### Computed minimum optical phonon frequency and transverse speed of sound of crystals of space group R3m that contain phosphorus

Calculations with PET-OMAD-S, performed in UPET, yield the minimum optical phonon frequency and transverse speed of sound of the 9 crystals of space group R3m that contain phosphorus listed below.

```
crystal	min. optical phonon at Γ (cm⁻¹)	transverse speed of sound (km/s)
B5SbAsP3	82.17	4.910
GaBP2	114.48	4.137
GaAlP2	66.02	3.493
Al5SbAsP3	46.38	3.330
VWPC	200.04	2.872
Ga5SbAsP3	39.14	2.759
GaInP2	56.73	2.747
Ga8Bi2SbP5	21.68	2.248
In5SbAsP3	30.10	2.197
```

The transverse speed of sound and the minimum optical phonon frequency tend to rise together across the table. A counterexample is provided by B5SbAsP3 and VWPC. The transverse speed of sound is 4.910 km/s for B5SbAsP3 and 2.872 km/s for VWPC, so that of B5SbAsP3 is higher. The minimum optical phonon frequency is 82.17 cm⁻¹ for B5SbAsP3 and 200.04 cm⁻¹ for VWPC, so that of B5SbAsP3 is lower. Averaged over the 5 crystals that contain antimony, the minimum optical phonon frequency is 43.89 cm⁻¹, compared with 109.32 cm⁻¹ for the others. With respect to the minimum optical phonon frequency, the extremes are VWPC at 200.04 cm⁻¹ and Ga8Bi2SbP5 at 21.68 cm⁻¹.